Films that contain arsenic, calculated ionisation energy, electron affinity and minimum direct gap

The following ionisation energy, electron affinity and minimum direct gap of 6 films that contain arsenic come from calculations I ran in the unnamed code with HISS. Structural relaxation was done separately, with HSE06, before these runs.

```
crystal,crystal structure,film,ionisation energy (eV),electron affinity (eV),minimum direct gap (eV)
Ba2ZnAsN(010),P2_1/m,8.3 Å,3.3,1.799,1.535
Sr2ZnAsP(110),Cmc2_1,4.1 Å,3.6,1.851,1.815
In4AsP3(11-20),P3m1,6.3 Å,6.0,4.004,2.105
SrMg2As2(10-11),P-3m1,13.5 Å,4.3,1.988,2.498
Ag3AsS4(100),Pmn2_1,11.6 Å,6.7,3.937,2.802
ZnInAsSe(11-20),R3m,4.2 Å,6.2,3.221,2.947
```

The minimum direct gap ranges from 1.535 eV for Ba2ZnAsN(010) to 2.947 eV for ZnInAsSe(11-20). I see a general tendency for minimum direct gap and ionisation energy to increase together. SrMg2As2(10-11) and In4AsP3(11-20) go against this: SrMg2As2(10-11) has the larger minimum direct gap of the two (2.498 eV against 2.105 eV), yet its ionisation energy is lower (4.3 eV against 6.0 eV).